With PET-OMat-S in UPET 0.3.1, the maximum shift of a host atom and defect formation energy were calculated for 11 point defects in crystals that contain antimony, and the table collects the results.

```
crystal,crystal structure,defect,max. shift of a host atom (Å),defect formation energy (eV)
AlInSbAs,R3m,"As-on-Sb antisite, cell of 28 atoms",0.153,-0.4
GeSb2Te4,R-3m,"Te-on-Ge antisite, cell of 28 atoms",0.113,0.4
Ga3SbAs2,P3m1,"Sb-on-As antisite (site 2 of 4), cell of 36 atoms",0.132,0.4
GaInSb2,R3m,"Ga-on-Sb antisite (next to 1 Ga and 3 In), cell of 28 atoms",0.201,1.0
AlGa4Sb5,R3m,"Ga-on-Sb antisite (site 5 of 5), cell of 30 atoms",0.177,1.2
Al3Ga2Sb4As,R3m,"As-on-Al antisite (site 2 of 3), cell of 30 atoms",0.155,1.4
Al3GaSb2As2,Amm2,"As-on-Al antisite (site 2 of 2), cell of 32 atoms",0.148,1.5
InBSbP,R3m,"P vacancy, cell of 27 atoms",0.426,1.7
AlGa2SbAs2,Cm,"As-on-Al antisite (site 1 of 2), cell of 36 atoms",0.163,1.8
Ga4SbAs3,P3m1,"Sb vacancy, cell of 31 atoms",0.535,2.0
Al2Ga3Sb5,Cm,"Sb vacancy (site 4 of 5), cell of 29 atoms",0.671,2.8
```

Where the maximum shift of a host atom is larger, the defect formation energy is mostly higher too. The tendency does not hold for the Ga-on-Sb antisite in GaInSb2 and the As-on-Al antisite in Al3GaSb2As2: the maximum shift of a host atom of the Ga-on-Sb antisite in GaInSb2 is larger (0.201 Å against 0.148 Å), but its defect formation energy, 1.0 eV, is lower than that of the As-on-Al antisite in Al3GaSb2As2, 1.5 eV.

The defects are neutral, and their energies refer to atoms exchanged with the pure elements.